Change in volume per atom and distance to the site's neighbours of point defects in crystals that contain titanium

We calculated change in volume per atom and distance to the site's neighbours for 17 point defects in crystals that contain titanium with PET-OMat-S. UPET 0.3.1 was used for all runs. The results are listed below.

```
crystal,crystal structure,defect,change in volume (%),mean distance to neighbours (Å)
La2Ti2O7,Fd-3m,"Nb-doped, cell of 44 atoms",0.90,2.0284
TiCu4W,F-43m,25% Ta,0.84,2.8875
TiMoN2,P-6,11.1% Nb,0.65,2.1572
TiTa3C4,Pmmm,"Nb-doped, cell of 32 atoms",0.09,2.2584
Ti3Ta3Al2C4,P-3m1,"Mo-doped, cell of 48 atoms",-0.37,2.2288
TiH2,fluorite,"Sn-doped, cell of 48 atoms",2.96,2.4207
Zr2Ti2C3N,R3m,25% Nb,1.17,2.2614
ZrHfTi2Si4,Pm,25% As,2.02,2.7021
Ba2SrTi3O9,P4mm,5.56% Cl,3.61,2.4110
TiNi3As4,P-3m1,"Hf-doped, cell of 32 atoms",1.11,2.7188
Ti7NbSi8,Pmmm,"Hf-doped, cell of 32 atoms",1.91,2.8812
ZrTiSi2O8,Pm,12.5% N,8.17,1.6921
ScTiC2,R-3m,14.3% Hf,-0.15,2.2908
YZr2Ti,P3m1,16.7% Lu,1.75,3.2256
Ti3Au,Pm-3n,12.5% Ni,-1.16,2.7984
Ti3Co2NiSi3,Amm2,16.7% In,4.81,2.6508
TiNb2N3,Cmcm,12.5% Hf,0.57,2.2228
```

For these crystals, the change in volume per atom and the distance to the site's neighbours appear unrelated.